**Calculated minimum direct gap and electron affinity for films that contain cadmium**

Listed below are 7 films that contain cadmium together with their minimum direct gap and electron affinity, each obtained from a PW91 calculation in VASP 6.6.1. Structural relaxation was carried out separately, with PBEsol, before the present calculations were run.

| crystal | crystal structure | film | minimum direct gap (eV) | electron affinity (eV) |
|---|---|---|---|---|
| ZnCdTe2(110) | I-42d | 4.5 Å | 2.16 | 3.2 |
| ZnCdSe2(11-20) | P3m1 | 6.2 Å | 1.97 | 3.9 |
| ZnCdSeS(11-20) | R3m | 8.1 Å | 1.83 | 4.1 |
| CdHgTeS(11-20) | P3m1 | 6.5 Å | 1.50 | 4.0 |
| CdHgS2(11-20) | P3m1 | 8.3 Å | 1.41 | 4.5 |
| CdPb2SeS2(10-10) | P-3m1 | 10.7 Å | 0.87 | 4.3 |
| CdAs(010) | Pbca | 11.7 Å | 0.54 | 4.2 |

At 4.5 eV, the electron affinity of CdHgS2(11-20) exceeds that of every other entry, and at 3.2 eV, the electron affinity of ZnCdTe2(110) is below all the rest. Taken as a whole, the table suggests that a smaller minimum direct gap usually accompanies a larger electron affinity. One departure from the trend involves CdHgS2(11-20) and CdAs(010). The electron affinity is 4.5 eV for CdHgS2(11-20) and 4.2 eV for CdAs(010), whereas the minimum direct gap is 1.41 eV and 0.54 eV respectively, so the minimum direct gap of CdHgS2(11-20) is larger despite its larger electron affinity. Splitting the table, the 3 entries that contain zinc average 3.7 eV in electron affinity, compared with 4.2 eV for the others.